Using the unnamed code at the r2SCAN+D4 level, we calculated the minimum direct gap, mean nearest-neighbour distance and density of 8 crystals that contain silicon. The results are tabulated below.

| crystal | structure | minimum direct gap (eV) | mean nearest-neighbour distance (Å) | density (g/cm³) |
|---|---|---|---|---|
| SiO2 | P4_12_12 | 6.4 | 1.61 | 2.43 |
| MgSiO3 | Cmcm | 6.1 | 1.84 | 4.14 |
| ThSiO4 | I4_1/amd | 5.7 | 1.76 | 6.69 |
| Si3N4 | P31c | 5.4 | 1.72 | 3.21 |
| SiC2N4 | Pn-3m | 4.8 | 1.27 | 1.23 |
| SiS2 | C222_1 | 3.1 | 2.13 | 2.17 |
| Cu2SiS3 | Cmc2_1 | 1.8 | 2.16 | 4.04 |
| Cs2BaSi4 | Ima2 | 1.5 | 2.87 | 3.49 |

- Sorting the table by mean nearest-neighbour distance shows the minimum direct gap generally decreasing, with some exceptions.
- Compare MgSiO3 with SiC2N4: the former has the larger mean nearest-neighbour distance, at 1.84 Å against 1.27 Å, but its minimum direct gap of 6.1 eV is larger than the 4.8 eV of SiC2N4.
- Averaged over the 3 crystals that contain oxygen, the minimum direct gap is 6.1 eV. The remaining crystals average 3.3 eV.
- The minimum direct gap ranges from 1.5 eV for Cs2BaSi4 to 6.4 eV for SiO2.